This section treats 16 crystals that contain phosphorus. The table gives their Poisson's ratio and minimum optical phonon frequency, each computed with GFN1-xTB in tblite.

```
crystal            Poisson's ratio  min. optical phonon at Γ (cm⁻¹)
B4PN3 (P-43m)               0.1773                           456.82
B3P2N (P3m1)                0.2288                           124.70
AlP (wurtzite)              0.2715                            94.18
GaAlP2 (R3m)                0.2661                            82.52
Al2Ga2BP5 (R3m)             0.2933                            59.85
Ga4SbAs2P (I-42m)           0.2889                            54.15
Al2Ga3InP6 (Cm)             0.2803                            49.97
In4AsP3 (I-42m)             0.3405                            44.12
Al7AsP6 (R3m)               0.2748                            43.64
Al2Ga3As4P (R3m)            0.2858                            38.04
Ga2In3AsP4 (R3m)            0.3122                            35.79
AlIn4P5 (R3m)               0.3257                            34.74
Al2Ga2SbP3 (Amm2)           0.2908                            30.99
Ga4SbAs2P (Pm)              0.2929                            30.38
Ga5SbAs3P (R3m)             0.3066                            25.61
In4BiAsP2 (R3m)             0.3638                            12.03
```

In4BiAsP2 shows the highest Poisson's ratio in the table (0.3638), while B4PN3 shows the lowest (0.1773). The table shows a general tendency for the Poisson's ratio to drop as the minimum optical phonon frequency grows.

Compare In4AsP3 with Al2Ga2SbP3. The minimum optical phonon frequency of In4AsP3 is higher (44.12 cm⁻¹ against 30.99 cm⁻¹), while its Poisson's ratio is higher (0.3405 against 0.2908). The mean Poisson's ratio is 0.2331 among the 3 crystals that contain boron and 0.3000 among the others.